# Calculated formation energy and maximum zone-centre phonon frequency without LO shift of crystals of space group P3m1

Given: the formation energy and maximum zone-centre phonon frequency without LO shift of 9 crystals of space group P3m1, as calculated with PBEsol in GPAW 26.7.0.

| crystal | formation energy (eV/atom) | max. phonon at Γ, no LO shift (cm⁻¹) |
|---|---|---|
| Zn2TeS | −0.54 | 299 |
| HgZnTe2 | −0.26 | 174 |
| Zn3Hg3Se2S4 | −0.45 | 326 |
| CdGeN2 | 0.23 | 833 |
| Cd3HgSe4 | −0.48 | 190 |
| GaInSb2 | −0.08 | 207 |
| In2SbAs | −0.11 | 205 |
| Zn2CdHgS4 | −0.59 | 335 |
| AlGaBi2 | 0.07 | 286 |

In this table, maximum zone-centre phonon frequency without LO shift and formation energy show no clear relation. Of these, CdGeN2 has the highest formation energy (0.23 eV/atom) and Zn2CdHgS4 the lowest formation energy (−0.59 eV/atom).